Mean nearest-neighbour distance and density of crystals that contain molybdenum

Here are the mean nearest-neighbour distance and density of 13 crystals that contain molybdenum, as obtained from r2SCAN+SOC calculations with the unnamed code. The calculations do not produce the mean atomic mass. It is taken from the formula.

```
crystal,structure,mean nearest-neighbour distance (Å),density (g/cm³),mean atomic mass (u)
MoO3,ReO3 type,1.89,4.39,35.99
MoPbO4,I4_1/a,1.92,6.80,61.19
MoSiC2,R3m,1.93,5.30,37.01
Mo2C,Pbcn,2.10,9.09,67.97
Mo2C,CdI2 type,2.11,9.04,67.97
TiMoC,P3m1,2.12,6.87,51.94
WMoN,Imma,2.12,13.40,97.93
TiMoN2,P6_3/mmc,2.15,7.27,42.96
TaAlMoC,P6_3mc,2.29,9.54,78.97
W2MoSi6,C2/m,2.59,8.71,70.24
VMoGe4,Cmme,2.65,8.20,72.90
Ta5Mo3,P4/mmm,2.77,14.59,149.07
AgPtW3Mo3,Pmmm,2.79,15.17,142.79
```

AgPtW3Mo3 has the largest mean nearest-neighbour distance in the table at 2.79 Å, and MoO3 the smallest mean nearest-neighbour distance at 1.89 Å. There is a tendency for the mean atomic mass to be higher where the mean nearest-neighbour distance is larger. Compare TiMoN2 with Mo2C (Pbcn): at 2.15 Å against 2.10 Å, the mean nearest-neighbour distance of TiMoN2 is larger, while its mean atomic mass of 42.96 u is lower than the 67.97 u of Mo2C (Pbcn). Compare WMoN and TiMoN2: almost equal in mean nearest-neighbour distance (2.12 Å vs. 2.15 Å), yet the mean atomic mass differs clearly (97.93 u vs. 42.96 u).